The table lists 6 crystals that contain sulfur with their band gap, volume per atom and density. All values were calculated with PBEsol in VASP 6.6.1.

| crystal | band gap (eV) | volume per atom (Å³) | density (g/cm³) |
|---|---|---|---|
| CsTmS2 (R-3m) | 0.000 | 27.578 | 5.5 |
| CsS2 (I4/mmm) | 0.000 | 33.101 | 3.3 |
| TaNbS8 (P422) | 0.000 | 18.229 | 4.8 |
| HfPbSO2 (Pmm2) | 1.326 | 17.043 | 8.8 |
| ZrS2 (Pbcn) | 0.527 | 21.835 | 3.9 |
| Ta3MoS6 (R3) | 0.000 | 17.151 | 8.0 |

In general, a larger volume per atom goes with a lower density. An exception to the trend: CsTmS2 has a larger volume per atom than TaNbS8 (27.578 Å³ against 18.229 Å³), but a higher density (5.5 g/cm³ against 4.8 g/cm³). The volume per atom is larger for CsTmS2 than for TaNbS8. Still, CsTmS2 is the denser of the two. The reason is the mean atomic mass, which is 91.49 u for CsTmS2 and 53.03 u for TaNbS8. CsS2 has the largest volume per atom in the table, 33.101 Å³. HfPbSO2 has the smallest, 17.043 Å³.